### Properties of crystals of space group Pmm2: density, bulk modulus and Poisson's ratio

The table below gives the density, bulk modulus and Poisson's ratio of 6 crystals of space group Pmm2, all calculated with PBEsol in Quantum ESPRESSO 7.5.

| crystal | density (g/cm³) | bulk modulus (GPa) | Poisson's ratio |
|---|---|---|---|
| Ca2ScNbO6 | 4.0 | 109.90 | 0.319 |
| Al6Sb5P | 4.0 | 57.85 | 0.271 |
| BAsC2 | 5.0 | 230.10 | 0.155 |
| Zn4TeSe2S | 5.3 | 64.01 | 0.305 |
| AlGaBiP | 5.5 | 58.25 | 0.282 |
| BaSrZr2O6 | 5.8 | 154.73 | 0.274 |

No consistent connection between the density and the bulk modulus can be seen among these crystals. Whether every one of these crystals can actually be made is not shown by such calculations. Some are known only on paper.